**Table of volume per atom and bulk modulus for crystals of space group I-4m2**

UPET was used to calculate volume per atom and bulk modulus at the PET-OMat-S level for 14 crystals of space group I-4m2, and the table reports the values obtained.

| crystal | volume per atom (Å³) | bulk modulus (GPa) |
|---|---|---|
| FeCo2Ni | 11.04 | 178 |
| Ta2Nb2CN2 | 12.26 | 288 |
| TaFeO4 | 12.80 | 167 |
| CaMnFeP2 | 14.71 | 83 |
| TaAl2Ni | 14.74 | 145 |
| ZrMnCrOs | 14.83 | 173 |
| ZrMnOsMo | 15.65 | 189 |
| CaFeCoBi2 | 23.00 | 56 |
| Si4GeSn | 23.18 | 70 |
| La2Ga5In5Co | 23.89 | 43 |
| MgZn2Se3 | 24.71 | 52 |
| Y2MoGeS8 | 25.29 | 49 |
| InSb | 28.28 | 50 |
| CdHgTeSe | 33.45 | 38 |

Bulk modulus ranges from 38 GPa for CdHgTeSe to 288 GPa for Ta2Nb2CN2. A higher bulk modulus is mostly accompanied by a smaller volume per atom. Compare ZrMnOsMo (bulk modulus 189 GPa, volume per atom 15.65 Å³) with TaFeO4 (bulk modulus 167 GPa, volume per atom 12.80 Å³). Here the crystal with the higher bulk modulus has the larger volume per atom. Of the crystals in the table, 3 contain tantalum. Their mean bulk modulus is 200 GPa, compared with 89 GPa for the others.